# Computed transverse speed of sound, longitudinal speed of sound and formation energy for crystals that contain niobium

This table holds calculated transverse speed of sound, longitudinal speed of sound and formation energy for 8 crystals that contain niobium, obtained with SevenNet-l3i5 in SevenNet.

| crystal | structure | transverse speed of sound (km/s) | longitudinal speed of sound (km/s) | formation energy (eV/atom) |
|---|---|---|---|---|
| Mg4NbInO8 | I-4 | 2.8 | 5.736 | −2.3489 |
| Li2NbSbO6 | R-3 | 4.2 | 7.256 | −2.0611 |
| Zr3HfNbN5 | Imm2 | 3.6 | 6.933 | −1.5827 |
| Nb3Al3N8 | P-6 | 2.9 | 6.770 | −0.9428 |
| Nb3Co3Si2Ge | P-6 | 3.0 | 6.257 | −0.5858 |
| Ta3NbIr4 | I4/mmm | 1.8 | 4.443 | −0.5506 |
| Ta2Nb4Se15 | Cm | 1.8 | 3.350 | −0.4990 |
| NbPt8 | I4/mmm | 1.7 | 4.008 | −0.3894 |

For formation energy, the extremes were NbPt8 at −0.3894 eV/atom and Mg4NbInO8 at −2.3489 eV/atom. A higher formation energy tended to go with a lower longitudinal speed of sound. Zr3HfNbN5 and Mg4NbInO8 went against this. Zr3HfNbN5 had the higher formation energy, −1.5827 eV/atom against −2.3489 eV/atom, but its longitudinal speed of sound, 6.933 km/s, was higher than the 5.736 km/s of Mg4NbInO8.